The table below lists the volume per atom and density of 19 crystals of two elements, all calculated with SevenNet-0 in SevenNet.

```
crystal	volume per atom (Å³)	density (g/cm³)
W2Mo (Fmmm)	16.14	15.90
Pd2Mo (Immm)	15.22	11.23
CoRh (P4/mmm)	12.57	10.69
MnRh (CsCl type)	14.07	9.31
CoSb2 (P2_1/c)	20.45	8.19
FeSn (P6/mmm)	18.08	8.02
AlPd (CsCl type)	14.60	7.59
RhSb3 (Im-3)	25.77	7.54
SnO (rock salt)	16.67	6.71
ScCo2 (cubic Laves)	13.50	6.67
CeS (rock salt)	23.00	6.21
GeSn (P3m1)	30.08	5.28
Si3Sb4 (Fd-3m)	26.44	5.13
PbBr2 (rutile)	40.07	5.07
CoSi (P6_3/mmc)	14.33	5.04
Li3In2 (R-3m)	19.14	4.35
Nb2O5 (C2/m)	14.69	4.29
Si3Sn (Pmma)	23.30	3.62
SiO2 (Fddd)	14.04	2.37
```

Sorted from the largest volume per atom to the smallest volume per atom, the list starts with PbBr2 at 40.07 Å³ and ends with CoRh at 12.57 Å³. Knowing the volume per atom of a crystal in this table tells you little about its density. Density is the mean atomic mass per atom divided by the volume per atom. Taking the mass in u and the volume in Å³, the factor 1.6605 gives the value in g/cm³. A similar volume per atom does not mean a similar density. MnRh and SiO2 have 14.07 Å³ and 14.04 Å³ for the volume per atom, but 9.31 g/cm³ and 2.37 g/cm³ for the density.